Point defects in crystals that contain zirconium: maximum gap near the Fermi level and distance to the site's neighbours

Below are the maximum gap near the Fermi level and distance to the site's neighbours of 7 point defects in crystals that contain zirconium. The values are results of LDA calculations carried out with VASP.

```
crystal	crystal structure	defect	max. gap near the Fermi level (eV)	mean distance to neighbours (Å)
SrZrO3	cubic perovskite	Ta-doped, cell of 40 atoms	3.1	1.99
Ba3ZrHf2O9	P4/mmm	Ga-doped, cell of 30 atoms	3.3	2.01
Ba2ZrSnO6	P4/mmm	25% In	1.4	2.90
ZrHfSeS3	–	16.7% P, sheet	0.3	2.54
ZrSO	P2_13	25% N	2.2	2.06
ZrBrN	–	C-doped, sheet, cell of 24 atoms	1.5	2.15
ZrAsBr	–	S-doped, sheet, cell of 36 atoms	1.3	2.54
```

A larger maximum gap near the Fermi level usually goes together with a smaller distance to the site's neighbours in this table. This does not hold for Ba2ZrSnO6 with 25% In and ZrHfSeS3 with 16.7% P: Ba2ZrSnO6 with 25% In has the larger maximum gap near the Fermi level of the two, 1.4 eV compared with 0.3 eV, while its distance to the site's neighbours of 2.90 Å is larger than the 2.54 Å of ZrHfSeS3 with 16.7% P. Of all crystals in the table, Ba2ZrSnO6 with 25% In has the largest distance to the site's neighbours, at 2.90 Å. Ta-doped SrZrO3 has the smallest, at 1.99 Å.